The table below gives calculated refractive index and elastic constant C11 for 15 crystals that contain silicon, obtained with PBEsol as implemented in the unnamed code.

<table>
<tr><th>crystal</th><th>structure</th><th>long-wavelength refractive index</th><th>C11 (GPa)</th></tr>
<tr><td>AlAgSiSe4</td><td>I-4</td><td>2.8</td><td>56</td></tr>
<tr><td>Ti2SiGeO8</td><td>I-4m2</td><td>2.4</td><td>363</td></tr>
<tr><td>ZnSiO3</td><td>R3c</td><td>2.0</td><td>511</td></tr>
<tr><td>Hf2SiGeO8</td><td>I-4m2</td><td>2.0</td><td>397</td></tr>
<tr><td>Hf3Si3N8</td><td>P-6</td><td>2.4</td><td>213</td></tr>
<tr><td>Si3N4</td><td>P31c</td><td>2.1</td><td>403</td></tr>
<tr><td>ZnSiO3</td><td>R-3</td><td>2.0</td><td>431</td></tr>
<tr><td>Si13Ge</td><td>R3</td><td>3.7</td><td>180</td></tr>
<tr><td>HfSi5N8</td><td>R-3m</td><td>2.5</td><td>556</td></tr>
<tr><td>CaSiF6</td><td>Fm-3m</td><td>1.4</td><td>172</td></tr>
<tr><td>Hf3Si3N8</td><td>R3</td><td>2.6</td><td>244</td></tr>
<tr><td>Si13Sn</td><td>R3</td><td>3.8</td><td>172</td></tr>
<tr><td>In2SiF6</td><td>Fm-3m</td><td>1.7</td><td>31</td></tr>
<tr><td>Zr3Si3N8</td><td>R3</td><td>2.7</td><td>251</td></tr>
<tr><td>Ba2SiGeN4</td><td>I-4</td><td>2.5</td><td>245</td></tr>
</table>

Of the crystals listed, CaSiF6 has the lowest refractive index (1.4) and Si13Sn the highest (3.8). Sorting by elastic constant C11 does not bring the values of refractive index into any recognisable order.